The table lists the outward shift of the neighbours, defect formation energy and maximum gap near the Fermi level of 10 selenium vacancies in crystals that contain selenium, calculated with r2SCAN+D3(BJ) in the unnamed plane-wave code.

```
crystal     crystal structure                                      defect  mean outward shift of neighbours (Å)  defect formation energy (eV)  max. gap near the Fermi level (eV)
Hf4TiSe10               P-3m1  Se vacancy (site 4 of 5), cell of 59 atoms                                 0.315                          2.69                                 0.3
Sb2Se3                   Pnma  Se vacancy (2-fold site), cell of 39 atoms                                −0.180                          1.39                                 0.4
MoSeS                   P-6m2                Se vacancy, cell of 23 atoms                                −0.050                          2.94                                 0.4
WSeS                       Pm  Se vacancy (site 2 of 4), cell of 23 atoms                                −0.060                          3.27                                 0.4
Sb6Te4Se4S                 Cm  Se vacancy (3-fold site), cell of 29 atoms                                −0.191                          1.52                                 0.6
Zn4SeS3                  Amm2                Se vacancy, cell of 47 atoms                                −0.304                          3.66                                 2.6
WMo3Se8                 P-6m2  Se vacancy (site 1 of 4), cell of 35 atoms                                −0.084                          3.32                                 0.8
Se                     P3_121                Se vacancy, cell of 26 atoms                                −0.340                          1.43                                 0.4
WMoSe2S2                 P3m1  Se vacancy (site 1 of 4), cell of 35 atoms                                −0.028                          2.95                                 0.3
Mo4Se5S3                   Cm  Se vacancy (site 5 of 5), cell of 23 atoms                                −0.045                          3.16                                 0.2
```

A larger maximum gap near the Fermi level is, in most cases, accompanied by a smaller outward shift of the neighbours. The trend does not hold for the Se vacancy in WMo3Se8 and the Se vacancy in Se. Although the maximum gap near the Fermi level of the Se vacancy in WMo3Se8 is larger (0.8 eV compared with 0.4 eV), its outward shift of the neighbours is larger, at −0.084 Å against −0.340 Å. Of the crystals in the table, the Se vacancy in Hf4TiSe10 has the largest outward shift of the neighbours (0.315 Å) and the Se vacancy in Se the smallest outward shift of the neighbours (−0.340 Å).